## Computed effective electron mass and effective hole mass for a set of crystals of space group P3m1 that contain nitrogen

What follows is a table of 9 crystals of space group P3m1 that contain nitrogen together with their effective electron mass and effective hole mass, each value calculated with mBJ in VASP 6.6.1. A prior relaxation with PBEsol provided the crystal structures on which these calculations are based.

```
crystal     electron mass (mₑ)  hole mass (mₑ)
Ga2InN3                  0.180           0.502
InBN2                    0.261           0.578
ZnSiN2                   0.301           0.851
GaAl3N4                  0.323           0.801
Al3Ga2InN6               0.380           0.928
GaBN2                    0.403           0.797
AlBN2                    0.496           0.870
YAlInN3                  0.556           0.815
B8P7N                    0.597           0.399
```

No clear connection between the effective hole mass and the effective electron mass can be seen in these results. The 4 crystals that contain gallium have a mean effective electron mass of 0.322 mₑ, while the remaining crystals average 0.442 mₑ.